Let us work through a set of 6 crystals of two elements. Their maximum atomic spin moment, volume per atom and density were calculated with GPAW 26.7.0 at the LDA level and are listed below.

| crystal | structure | max. spin moment of an atom (μB) | volume per atom (Å³) | density (g/cm³) |
|---|---|---|---|---|
| MnPd3 | Cu3Au type | 3.519 | 13.810 | 11.248 |
| FePd3 | Cu3Au type | 3.067 | 13.590 | 11.458 |
| MnCo | CsCl type | 2.495 | 10.723 | 8.817 |
| Co3Au | Cu3Au type | 1.613 | 11.853 | 13.090 |
| MnGa4 | Im-3m | 0.223 | 16.289 | 6.806 |
| TiSi2 | fluorite | 0.000 | 16.558 | 3.478 |

The volume per atom ranges from 10.723 Å³ for MnCo up to 16.558 Å³ for TiSi2. Now compare density with volume per atom. On the whole, the crystals with a higher density are the ones whose volume per atom is smaller. An exception appears with FePd3 and MnCo. Although FePd3 has the higher density (11.458 g/cm³ against 8.817 g/cm³), its volume per atom of 13.590 Å³ is larger than the 10.723 Å³ of MnCo. Why is FePd3 denser than MnCo when its volume per atom is larger? Its mean atomic mass of 93.8 u is enough higher than the 56.9 u of MnCo to outweigh the extra volume.